Crystals that contain nickel: calculated volume per atom, Poisson's ratio and shear modulus

The table below lists the volume per atom, Poisson's ratio and shear modulus of 7 crystals that contain nickel, which I calculated with MACE-MPA-0 in MACE. The mean atomic mass was not a result of the calculations but followed from the formula.

```
crystal     structure  volume per atom (Å³)  mean atomic mass (u)  Poisson's ratio  shear modulus (GPa)
NiO              R-3m                 9.590                 37.35             0.25                116.8
NiRuSi4          C2/m                14.100                 45.35             0.39                 41.4
Fe3Ni5             Pm                11.350                 57.62             0.31                 76.4
Co3NiRh          Imm2                11.783                 67.68             0.28                105.1
Ni2CuSn          Pmm2                13.329                 74.91             0.35                 49.0
Fe2Co2NiPt       Amm2                12.225                 80.55             0.31                 80.9
CoNiPd2            Cm                13.364                 82.62             0.33                 68.8
```

Crystals with a higher Poisson's ratio mostly had a lower shear modulus. The lowest shear modulus belonged to NiRuSi4 (41.4 GPa) and the highest shear modulus to NiO (116.8 GPa).